Calculated values of minimum optical phonon frequency, volume per atom, maximum zone-centre phonon frequency without LO shift and band gap are tabulated for 15 crystals of two elements. The method is PBE+D3 and the program VASP.

<table>
<tr><th>crystal</th><th>min. optical phonon at Γ (cm⁻¹)</th><th>volume per atom (Å³)</th><th>max. phonon at Γ, no LO shift (cm⁻¹)</th><th>band gap (eV)</th></tr>
<tr><td>MgTe (wurtzite)</td><td>36.6</td><td>33.19</td><td>263.6</td><td>2.5</td></tr>
<tr><td>InSe (R3m)</td><td>40.1</td><td>29.98</td><td>220.3</td><td>0.2</td></tr>
<tr><td>CdSe (wurtzite)</td><td>27.4</td><td>28.63</td><td>185.6</td><td>0.6</td></tr>
<tr><td>NaBi (P4/mmm)</td><td>96.1</td><td>27.83</td><td>162.0</td><td>0.0</td></tr>
<tr><td>Mg3Bi2 (P-3m1)</td><td>52.7</td><td>27.57</td><td>238.1</td><td>0.0</td></tr>
<tr><td>GaSe (P-6m2)</td><td>19.3</td><td>25.03</td><td>301.4</td><td>0.7</td></tr>
<tr><td>BeCl2 (Ibam)</td><td>61.2</td><td>23.00</td><td>678.1</td><td>6.5</td></tr>
<tr><td>LiBi (P4/mmm)</td><td>189.4</td><td>23.00</td><td>267.6</td><td>0.0</td></tr>
<tr><td>Mg3As2 (P-3m1)</td><td>109.4</td><td>20.86</td><td>288.7</td><td>0.9</td></tr>
<tr><td>Mg3P2 (P-3m1)</td><td>158.5</td><td>18.98</td><td>345.9</td><td>1.2</td></tr>
<tr><td>BeCl2 (CdI2 type)</td><td>88.3</td><td>17.74</td><td>521.4</td><td>5.8</td></tr>
<tr><td>BeCl2 (fluorite)</td><td>-308.7</td><td>17.60</td><td>220.4</td><td>1.9</td></tr>
<tr><td>Li3P (P6_3/mmc)</td><td>129.4</td><td>13.88</td><td>508.0</td><td>0.6</td></tr>
<tr><td>LiC (Immm)</td><td>300.7</td><td>11.36</td><td>1887.9</td><td>3.2</td></tr>
<tr><td>AlN (wurtzite)</td><td>238.9</td><td>10.49</td><td>720.6</td><td>4.2</td></tr>
</table>

MgTe has the largest volume per atom in the table (33.19 Å³) and AlN the smallest (10.49 Å³). There is a general tendency for the maximum zone-centre phonon frequency without LO shift to decrease as the volume per atom increases. GaSe and BeCl2 (fluorite) go against this: GaSe has the larger volume per atom (25.03 Å³ against 17.60 Å³), yet its maximum zone-centre phonon frequency without LO shift is higher (301.4 cm⁻¹ against 220.4 cm⁻¹). Averaged over the 3 crystals that contain selenium, the volume per atom is 27.88 Å³, against 20.46 Å³ for the rest. As is usual for PBE+D3, the band gaps here are likely to be smaller than measured ones. In the table of phonon frequencies, a negative entry denotes an imaginary frequency, and this indicates that the structure is not stable in this form.